Computed effective hole mass and band gap for a set of crystals that contain tellurium

Below we give the effective hole mass and band gap for 11 crystals that contain tellurium, as calculated with r2SCAN in GPAW. The geometries stem from an earlier relaxation at the r2SCAN+D3(BJ) level. We derive the mean atomic mass from each formula, independently of the calculations.

```
crystal         structure  hole mass (mₑ)  band gap (eV)  mean atomic mass (u)
AlTe                 C2/m           0.541            1.8                 77.29
Al2Ga6Te3Se3S2         Pm           0.380            1.2                 72.26
Ga8Te3Se3S2            Pm           0.335            1.1                 77.60
Al8Te3Se3S2            Pm           0.338            1.3                 56.23
Al5Ga3Te3Se3S2         Pm           0.347            1.3                 64.24
Al2Ga6TeSe7          P3m1           0.282            0.9                 72.04
InTe                 C2/m           0.344            1.1                121.21
Al2TeSe              P3m1           0.431            1.3                 65.13
GaTe                 C2/m           0.374            1.3                 98.66
Al7GaTe3Se3S2          Pm           0.344            1.4                 58.90
Ga2TeSe             P-3m1           0.263            1.0                 86.50
```

The band gap and the effective hole mass follow a common trend: where the band gap is larger, the effective hole mass is usually larger too. One exception is Al7GaTe3Se3S2: its band gap is larger than that of Al2Ga6Te3Se3S2 (1.4 eV against 1.2 eV), yet its effective hole mass is smaller (0.344 mₑ against 0.380 mₑ). The effective hole mass drops steadily through AlTe 0.541 mₑ, GaTe 0.374 mₑ, InTe 0.344 mₑ, where a single element descends its group.